# Band gaps of crystals of three elements

We calculated the band gaps of 14 crystals of three elements with HSE06+D3(BJ), using the unnamed code. The table collects the results. All structures were first relaxed with PBEsol. The calculations here then started from them. The mean atomic mass is read off the formula. It is not an output of the calculations.

| crystal | mean atomic mass (u) | band gap (eV) |
|---|---|---|
| Lu2SeO2 (P-3m1) | 92.18 | 3.1 |
| LaHo3N4 (Pm-3m) | 86.22 | 0.2 |
| Ho3YN4 (Pm-3m) | 79.97 | 0.6 |
| HfWO5 (Pmc2_1) | 63.19 | 1.9 |
| HfSnO4 (P-4m2) | 60.20 | 3.4 |
| LiBiO3 (R-3c) | 52.78 | 1.7 |
| Zn6SeS5 (P-4m2) | 52.63 | 3.2 |
| K4Se3S3 (P1) | 48.95 | 1.9 |
| TiSnO4 (Cmmm) | 38.43 | 3.4 |
| TiSnO4 (Pmmm) | 38.43 | 3.4 |
| SrTiO3 (I4/mcm) | 36.70 | 3.5 |
| KNbO3 (R3m) | 36.00 | 3.5 |
| ZnBeS2 (R3m) | 34.63 | 3.8 |
| ScNbO4 (P-4m2) | 33.64 | 3.3 |

The band gap ranges from 0.2 eV for LaHo3N4 up to 3.8 eV for ZnBeS2. Crystals with a larger band gap mostly have a lower mean atomic mass. Lu2SeO2 and LiBiO3 go against this. Lu2SeO2 has the larger band gap, 3.1 eV to 1.7 eV, while its mean atomic mass of 92.18 u is higher than the 52.78 u of LiBiO3.